For 9 crystals of space group P4mm, the Fermi velocities were calculated at the LDA level in GPAW 26.7.0. The results are tabulated below. The crystal structures had been relaxed with PBEsol beforehand. No calculation was needed for the mean atomic mass, which followed from the formula.

<table>
<tr><th>crystal</th><th>mean Fermi velocity (×10⁵ m/s)</th><th>mean atomic mass (u)</th></tr>
<tr><td>TiCuIrW</td><td>2.27</td><td>121.9</td></tr>
<tr><td>MnCdFePb</td><td>2.56</td><td>107.6</td></tr>
<tr><td>TiCuAgW</td><td>2.65</td><td>100.8</td></tr>
<tr><td>TiCuRuW</td><td>3.23</td><td>99.1</td></tr>
<tr><td>NiPtSiGe</td><td>6.11</td><td>88.6</td></tr>
<tr><td>NiIrSiGe</td><td>4.80</td><td>87.9</td></tr>
<tr><td>AlCoCuW</td><td>3.59</td><td>83.3</td></tr>
<tr><td>MnCdCoSi</td><td>4.11</td><td>63.6</td></tr>
<tr><td>CoNiSiGe</td><td>3.43</td><td>54.6</td></tr>
</table>

The upper end of the Fermi velocity range was 6.11 ×10⁵ m/s, for NiPtSiGe. The lower end was 2.27 ×10⁵ m/s, for TiCuIrW. Crystals with a higher mean atomic mass generally had a lower Fermi velocity. NiPtSiGe and CoNiSiGe went against this trend. NiPtSiGe had the higher mean atomic mass of the two (88.6 u against 54.6 u), yet its Fermi velocity was higher: 6.11 ×10⁵ m/s against 3.43 ×10⁵ m/s. Averaged over the 4 crystals that contain silicon, the Fermi velocity was 4.61 ×10⁵ m/s. For the rest it was 2.86 ×10⁵ m/s.